### A comparison of outward shift of the neighbours, gap between filled and empty levels and maximum shift of a host atom among point defects in crystals that contain oxygen

The entries of the following table give the outward shift of the neighbours, gap between filled and empty levels and maximum shift of a host atom of 8 point defects in crystals that contain oxygen, as computed with PBEsol in VASP 6.6.1.

```
crystal	crystal structure	defect	mean outward shift of neighbours (Å)	gap between filled and empty levels (eV)	max. shift of a host atom (Å)
Si2GeSnO8	Pm	Ge-on-Si antisite (site 2 of 2), cell of 48 atoms	0.08	2.268	0.09
SiGe2SnO8	C2/m	Si-on-Ge antisite, cell of 36 atoms	-0.07	1.842	0.09
MgMnO2	P2_1/m	Mn-on-Mg antisite (site 2 of 2), cell of 32 atoms	0.05	0.642	0.08
NaCrO2	R-3m	Cr vacancy, cell of 27 atoms	0.22	0.353	0.25
Sr2AlSbO6	Fm-3m	Sr vacancy, cell of 39 atoms	0.10	0.000	0.10
BiFeO3	R3c	Bi vacancy, cell of 29 atoms	0.25	0.000	0.31
K2SnO3	Pnma	Sn vacancy, cell of 23 atoms	0.52	0.000	1.75
Ba2SrP2O8	R-3m	Ba vacancy, cell of 25 atoms	0.03	0.000	0.20
```

On the whole, the maximum shift of a host atom runs against the gap between filled and empty levels, with crystals of larger gap between filled and empty levels mostly showing a smaller maximum shift of a host atom. A counterexample is provided by the Cr vacancy in NaCrO2, whose gap between filled and empty levels of 0.353 eV is larger than the 0.000 eV of the Sr vacancy in Sr2AlSbO6, while its maximum shift of a host atom of 0.25 Å is larger than that of the Sr vacancy in Sr2AlSbO6, which is 0.10 Å. The 3 crystals that contain tin have a mean gap between filled and empty levels of 1.370 eV, while the mean for the remaining crystals is 0.199 eV.